### Data on germanium-doped crystals that contain arsenic: change in volume per atom and distance to the site's neighbours

The table below lists the change in volume per atom and distance to the site's neighbours of 9 germanium-doped crystals that contain arsenic, all calculated with PBEsol in VASP.

```
crystal	crystal structure	defect	change in volume (%)	mean distance to neighbours (Å)
InAs	zinc blende	Ge-doped, cell of 32 atoms	0.02	2.5971
AlGaIn2As4	P-42m	Ge-doped, cell of 32 atoms	-0.35	2.5183
GaAs	zinc blende	Ge-doped, cell of 32 atoms	1.18	2.5002
Al2BAsP2	I-4m2	Ge-doped, cell of 30 atoms	3.35	2.4945
Ga2CuAsS2	I-4m2	Ge-doped, cell of 30 atoms	0.85	2.4523
Ga3In3Sb2As4	P3m1	Ge-doped, cell of 36 atoms	-1.51	2.4369
FeAs2	Pnnm	Ge-doped, cell of 24 atoms	0.27	2.4234
BAs	zinc blende	Ge-doped, cell of 32 atoms	-0.07	2.0736
AlGa2As2N	I-4m2	Ge-doped, cell of 30 atoms	0.58	2.0730
```

Of all the crystals in the table, Ge-doped InAs shows the largest distance to the site's neighbours (2.5971 Å) and Ge-doped AlGa2As2N the smallest (2.0730 Å). The distance to the site's neighbours and the change in volume per atom show no clear relation to each other in this table.